**Calculated ionisation energy and electron affinity for films with (11-20) faces that contain germanium**

Listed here are the ionisation energy and electron affinity of 15 films with (11-20) faces that contain germanium. All values were obtained from PBEsol calculations run in SIESTA. All structures were relaxed with PBE before these calculations were carried out.

| crystal | crystal structure | film | ionisation energy (eV) | electron affinity (eV) |
|---|---|---|---|---|
| Si2GeSn(11-20) | R3m | 4.1 Å, H-capped | 5.0 | 3.012 |
| Si2Ge(11-20) | P3m1 | 7.9 Å, H-capped | 4.6 | 3.395 |
| SiGe3(11-20) | R3m | 10.0 Å, H-capped | 4.4 | 3.446 |
| Zr2Pt2SiGe(11-20) | R3m | 8.7 Å | 3.6 | 3.561 |
| Ge(11-20) | R-3 | 7.5 Å, H-capped | 4.6 | 3.603 |
| Ge2Sn(11-20) | P3m1 | 8.6 Å, H-capped | 4.5 | 3.777 |
| GeSn2Te2Se(11-20) | P3m1 | 4.3 Å | 4.8 | 3.815 |
| Ti3Pt3SiGe2(11-20) | P3m1 | 8.4 Å | 4.0 | 4.004 |
| Ge3C(11-20) | P6_3mc | 7.3 Å | 4.2 | 4.094 |
| Ge2SnTe2Se(11-20) | P3m1 | 6.3 Å | 4.9 | 4.265 |
| AuGe2SbTe5(11-20) | P3m1 | 8.6 Å | 4.6 | 4.304 |
| SnGeSiC(11-20) | R3m | 7.5 Å | 4.5 | 4.307 |
| Si6GeC(11-20) | P3m1 | 7.4 Å | 4.9 | 4.352 |
| BeGeAs2(11-20) | R3m | 3.9 Å | 5.4 | 4.361 |
| GeSn4C3(11-20) | P3m1 | 9.4 Å | 4.4 | 4.409 |

Within this table, electron affinity cannot be predicted from ionisation energy in any evident way. The largest electron affinity in the table is found for GeSn4C3(11-20) (4.409 eV), and the smallest electron affinity for Si2GeSn(11-20) (3.012 eV). Of the crystals listed, 4 contain carbon. Their mean electron affinity is 4.290 eV, against 3.777 eV for the remainder.